This table holds minimum optical phonon frequency, mean nearest-neighbour distance, maximum zone-centre phonon frequency without LO shift and density of 11 crystals that contain vanadium. Each value is a PET-MAD-S 1.6 result from UPET 0.3.1.

```
crystal         min. optical phonon at Γ (cm⁻¹)  mean nearest-neighbour distance (Å)  max. phonon at Γ, no LO shift (cm⁻¹)  density (g/cm³)
ZrV9 (P-6m2)                               −124                                 2.69                                   310             6.24
Ta3VS10 (Cm)                                −44                                 2.28                                   473             4.29
TiVGe2 (Pmmm)                               −37                                 2.59                                   357             6.71
VAu3 (P4/mmm)                                45                                 2.77                                   241            16.05
TaVO5 (P-1)                                  57                                 1.79                                   923             6.65
VCdBiO6 (P-1)                                67                                 1.89                                   904             6.52
V2SeS (Imm2)                                 83                                 2.42                                   339             6.14
TiVSi3Ge (C2)                               156                                 2.51                                   436             5.20
NbV2Si6 (C2/m)                              173                                 2.56                                   414             5.11
VWC2 (P-6m2)                                221                                 2.04                                   723             9.43
VSi2 (I4/mmm)                               341                                 2.54                                   423             4.80
```

Mostly, the mean nearest-neighbour distance is smaller in crystals whose maximum zone-centre phonon frequency without LO shift is higher. The tendency does not always hold. For NbV2Si6, the maximum zone-centre phonon frequency without LO shift is higher than for V2SeS (414 cm⁻¹ against 339 cm⁻¹), and still its mean nearest-neighbour distance is larger (2.56 Å against 2.42 Å).

Phonon frequencies below zero in the table are imaginary ones. Their presence means that this form of the structure is not stable.